## Comparing basal-plane phonon-limited electron mobility at 300 K, phonon-limited hole mobility at 300 K, effective hole mass and bulk modulus in crystals that contain arsenic

The table below collects the basal-plane phonon-limited electron mobility at 300 K, phonon-limited hole mobility at 300 K, effective hole mass and bulk modulus for 6 crystals that contain arsenic, computed with r2SCAN in VASP. The mobility also draws on other calculations: HSE06 bands from VASP, and GGA electron–phonon couplings from Quantum ESPRESSO.

| crystal | basal-plane phonon-limited electron mobility at 300 K (cm²/(V s)) | hole mobility at 300 K (cm²/(V s)) | hole mass (mₑ) | bulk modulus (GPa) |
|---|---|---|---|---|
| Al3SbAs2 (I-4m2) | 425 | 569.05 | 0.2 | 69 |
| AlGa2As3 (P3m1) | 6092 | 314.49 | 0.2 | 74 |
| Al2GaAs3 (I-4m2) | 400 | 244.78 | 0.2 | 75 |
| AlAs (wurtzite) | 194 | 244.15 | 0.3 | 76 |
| Al3As2P (I-4m2) | 485 | 184.69 | 0.3 | 81 |
| Al2AsP (R3m) | 485 | 237.03 | 0.3 | 83 |

Of all the crystals here, Al2AsP gives the highest bulk modulus, 83 GPa, and Al3SbAs2 the lowest bulk modulus, 69 GPa. Broadly, crystals with a higher phonon-limited hole mobility at 300 K have a lower bulk modulus, though not every pair follows this. Not every pair fits. With 237.03 cm²/(V s), Al2AsP has a higher phonon-limited hole mobility at 300 K than Al3As2P (184.69 cm²/(V s)), and still its bulk modulus of 83 GPa is higher than that of Al3As2P, 81 GPa.